Table of band gap, volume per atom and density for crystals of space group C2

Calculations with PBE in SIESTA 5.4.2 supply the band gap, volume per atom and density of the 9 crystals of space group C2 shown below. The mean atomic mass is not a result of the calculations. It follows directly from the chemical formula. It is common for PBE to overestimate volumes slightly, which leads to densities a little below the measured values.

| crystal | band gap (eV) | volume per atom (Å³) | density (g/cm³) | mean atomic mass (u) |
|---|---|---|---|---|
| TiSi2O6 | 4.259 | 14.27 | 2.59 | 22 |
| ZrSi2O6 | 5.267 | 15.51 | 2.90 | 27 |
| HfSi2O6 | 5.175 | 15.36 | 3.97 | 37 |
| CaZn2O3 | 1.839 | 13.93 | 4.35 | 36 |
| Al2GaIn2Sb5 | 0.213 | 32.84 | 4.86 | 96 |
| LaLuSi2O7 | 4.634 | 13.80 | 5.27 | 44 |
| Ti2Cr6CN3 | 0.000 | 10.50 | 6.09 | 38 |
| Ta2ZnO6 | 3.979 | 12.84 | 7.52 | 58 |
| HfTi | 0.000 | 19.98 | 9.41 | 113 |

- A tendency is apparent: the density is mostly lower in those crystals where the band gap is larger.
- The tendency does not hold for HfSi2O6 and TiSi2O6. With a band gap of 5.175 eV, HfSi2O6 lies above TiSi2O6 at 4.259 eV, yet the density of HfSi2O6 is higher, with 3.97 g/cm³ against 2.59 g/cm³.
- LaLuSi2O7 and CaZn2O3 also run counter to the general trend: with 4.634 eV against 1.839 eV, LaLuSi2O7 has the larger band gap, while its density (5.27 g/cm³) is higher than that of CaZn2O3 (4.35 g/cm³).
- Averaged over the 6 crystals that contain oxygen, the band gap amounts to 4.192 eV. For the others, the average is 0.071 eV.